Listed below are 13 films with (0001) faces together with their work function, mean nearest-neighbour distance and density of states near the Fermi level. These values were obtained from PBE calculations in Quantum ESPRESSO.

\begin{tabular}{lrrrrr}
\hline
crystal & crystal structure & film & work function (eV) & mean nearest-neighbour distance (Å) & DOS within 0.2 eV of the Fermi level (states/eV per atom) \\
\hline
ZnPd3(0001) & P6\_3/mmc & 4.5 Å & 4.924 & 2.6834 & 1.01 \\
CuPd(0001) & – & 8 Å, Pd at the surface & 5.248 & 2.5234 & 0.42 \\
Cu2Rh(0001) & – & 13 Å, Rh at the surface & 5.437 & 2.5710 & 0.96 \\
GaBP2(0001) & – & 13 Å, B at the surface & 3.903 & 2.2625 & 0.45 \\
Mg3Au(0001) & P6\_3/mmc & 12.9 Å & 3.323 & 2.7712 & 0.34 \\
Zr3N2(0001) & R-3c & 10.5 Å & 4.411 & 2.1827 & 0.75 \\
In(0001) & P6\_3/mmc & 13.8 Å & 3.860 & 3.3627 & 0.59 \\
Ti2O3(0001) & R-3c & 7.0 Å & 3.177 & 1.9269 & 1.26 \\
Cu(0001) & – & 8 Å, Cu at the surface & 4.886 & 2.5234 & 0.36 \\
NbC(0001) & P6\_3/mmc & 11.1 Å & 3.598 & 2.1293 & 0.63 \\
Nb3Te4(0001) & P6\_3/m & 7.3 Å & 4.415 & 2.7273 & 0.72 \\
Hf(0001) & hcp & 12.6 Å & 4.425 & 3.0393 & 1.16 \\
Ge2Pb3(0001) & – & 15 Å, Ge at the surface & 4.414 & 3.1554 & 0.58 \\
\hline
\end{tabular}

The mean nearest-neighbour distance and the work function of these crystals do not appear to be related in any clear way. Despite closely similar values of mean nearest-neighbour distance (2.7712 Å for Mg3Au(0001), 2.7273 Å for Nb3Te4(0001)), the work function is 3.323 eV for Mg3Au(0001) and 4.415 eV for Nb3Te4(0001). At 3.3627 Å, the mean nearest-neighbour distance of In(0001) is the largest in this set. That of Ti2O3(0001), at 1.9269 Å, is the smallest.